## Table of minimum direct gap and effective electron mass for crystals that contain tin

For 11 crystals that contain tin, the table shows the minimum direct gap and effective electron mass. These were obtained from PBEsol calculations in VASP. The mean atomic mass in the table was not calculated. It is taken from the formula.

\begin{tabular}{lrrrr}
\hline
crystal & structure & mean atomic mass (u) & minimum direct gap (eV) & electron mass (mₑ) \\
\hline
GeSn3O8 & I-42m & 46 & 1.0 & 0.143 \\
ZnSnO3 & Amm2 & 46 & 0.3 & 0.222 \\
Si5SnC6 & Cm & 28 & 1.2 & 0.299 \\
Al3InSn2O8 & Cm & 40 & 1.7 & 0.328 \\
TiPt2SnS8 & C2/m & 68 & 0.6 & 0.356 \\
Sn2IF3 & Cmcm & 70 & 2.4 & 0.377 \\
Li2WSnO6 & P4/m & 41 & 2.5 & 0.396 \\
GeSnO4 & P6\_3 & 43 & 2.5 & 0.444 \\
Sn2OF2 & P4\_2/nmc & 58 & 2.2 & 0.473 \\
Tl2SnF6 & Fm-3m & 71 & 4.3 & 0.659 \\
Na4SnO3 & Cc & 32 & 2.0 & 1.367 \\
\hline
\end{tabular}

The minimum direct gap ranges from 0.3 eV for ZnSnO3 to 4.3 eV for Tl2SnF6. The table shows a link between the two properties. A larger effective electron mass mostly comes with a larger minimum direct gap. Na4SnO3 and Li2WSnO6 go against this tendency. The effective electron mass of Na4SnO3 is larger, 1.367 mₑ against 0.396 mₑ. Yet its minimum direct gap is smaller, 2.0 eV against 2.5 eV. Likewise, TiPt2SnS8 has a larger effective electron mass than Si5SnC6 (0.356 mₑ and 0.299 mₑ). Its minimum direct gap does not follow. It is smaller, with 0.6 eV for TiPt2SnS8 and 1.2 eV for Si5SnC6. If only the 3 crystals that contain fluorine are counted, the mean minimum direct gap is 3.0 eV. The other crystals give a mean of 1.5 eV. Some of these crystals exist only on paper. Calculations like these do not show whether they can be made.